Minimum direct gaps of crystals of space group Amm2

We ran PBEsol calculations in FLEUR for 10 crystals of space group Amm2. The table shows the resulting minimum direct gaps. We did not relax the structures with the same method. The relaxation was done before, with PBE. No calculation is needed for the mean atomic mass. The formula gives it.

```
crystal   minimum direct gap (eV)  mean atomic mass (u)
Al4SbP3                      0.45                 40.33
Al3InSb4                     0.62                 85.35
GePN3                        0.96                 29.12
SnPN3                        1.33                 38.34
SnPbO3                       1.75                 74.78
TiGeO3                       2.35                 33.70
PbTiO3                       2.57                 60.61
KNbO3                        3.03                 36.00
NaNbO3                       3.04                 32.78
CsNbO3                       4.18                 54.76
```

The minimum direct gap spans from 0.45 eV for Al4SbP3 to 4.18 eV for CsNbO3. The mean atomic mass does not tell you much about the minimum direct gap here. We see no clear trend. Take the 3 crystals that contain niobium. On average, their minimum direct gap is 3.42 eV. The other crystals average 1.43 eV.